Calculated values of lattice parameter a and density of states near the Fermi level for crystals with the rock-salt structure

The table lists the lattice parameter a and density of states near the Fermi level of 11 crystals with the rock-salt structure, which we calculate with LDA in VASP 6.6.1.

| crystal | a (Å) | DOS within 0.2 eV of the Fermi level (states/eV per atom) |
|---|---|---|
| BiI | 6.57 | 0.79 |
| HgTe | 5.96 | 0.55 |
| ThSe | 5.85 | 0.71 |
| GeSn | 5.66 | 0.52 |
| ThS | 5.64 | 0.64 |
| HgSe | 5.63 | 0.51 |
| ZnTe | 5.61 | 0.49 |
| HgS | 5.42 | 0.46 |
| ZnS | 4.98 | 0.25 |
| PdSi | 4.97 | 0.51 |
| BAs | 4.55 | 0.38 |

We see density of states near the Fermi level and lattice parameter a move together in most rows: a crystal with a higher density of states near the Fermi level usually has a larger lattice parameter a. PdSi and HgS go against this tendency: PdSi has the higher density of states near the Fermi level (0.51 states/eV per atom against 0.46 states/eV per atom), yet its lattice parameter a is smaller, 4.97 Å against 5.42 Å.